### Computed density of states near the Fermi level, distance to the site's neighbours and change in volume per atom of point defects in crystals that contain oxygen

This file holds density of states near the Fermi level, distance to the site's neighbours and change in volume per atom for 6 point defects in crystals that contain oxygen. The values come from PBE calculations run in VASP.

```
crystal    crystal structure                      defect  DOS within 0.4 eV of the Fermi level (states/eV per atom)  mean distance to neighbours (Å)  change in volume (%)
CuO                 P4_2/mmc                       25% N                                                        0.5                           1.9163                -1.496
NiO                rock salt  Cr-doped, cell of 32 atoms                                                        0.5                           2.0379                 0.774
ReO3               ReO3 type                    12.5% Ta                                                        0.2                           1.9537                 1.218
Ba2CuTeO2             P4/mmm  Bi-doped, cell of 24 atoms                                                        0.1                           2.3615                 3.842
TaNb3O8                 Cmmm  Cl-doped, cell of 24 atoms                                                        0.4                           2.5176                 3.911
LiTiO2              I4_1/amd                    12.5% Pb                                                        0.4                           2.3540                 8.901
```

The largest distance to the site's neighbours belongs to Cl-doped TaNb3O8 (2.5176 Å). The smallest distance to the site's neighbours belongs to CuO with 25% N (1.9163 Å). The table shows a trend. Where the change in volume per atom is larger, the distance to the site's neighbours is mostly larger. The trend does not hold for ReO3 with 12.5% Ta and Cr-doped NiO. Change in volume per atom: 1.218 % for ReO3 with 12.5% Ta, 0.774 % for Cr-doped NiO. Distance to the site's neighbours: 1.9537 Å for ReO3 with 12.5% Ta, 2.0379 Å for Cr-doped NiO. So ReO3 with 12.5% Ta has the larger change in volume per atom, but its distance to the site's neighbours is smaller.